### Results for crystals that contain oxygen: density of states near the Fermi level and mean nearest-neighbour distance

The density of states near the Fermi level and mean nearest-neighbour distance of 6 crystals that contain oxygen are listed below. They were computed with CP2K, using PBE+D3(BJ). Unlike the other columns, the mean atomic mass comes from the formula alone.

```
crystal   structure  mean atomic mass (u)  DOS within 0.2 eV of the Fermi level (states/eV per atom)  mean nearest-neighbour distance (Å)
TlAuO2         R-3m                 108.3                                                       0.34                               2.4080
SnPbTeO2       I4mm                  97.1                                                       0.36                               2.4638
Sn2O       I4_1/amd                  84.5                                                       0.25                               2.4424
InAg3O2        R-3m                  78.4                                                       0.14                               2.1378
InCuO2         P3m1                  52.6                                                       0.44                               2.0853
BaCaO2         R-3m                  52.4                                                       0.34                               2.2614
```

As a tendency, the mean nearest-neighbour distance is larger in crystals whose mean atomic mass is higher. This does not hold for every pair. TlAuO2 does not fit the pattern when set beside SnPbTeO2. Its mean atomic mass is higher (108.3 u against 97.1 u). Its mean nearest-neighbour distance is smaller (2.4080 Å against 2.4638 Å). The mean nearest-neighbour distance of SnPbTeO2 is 2.4638 Å, the largest in the table. The mean nearest-neighbour distance of InCuO2 is 2.0853 Å, the smallest.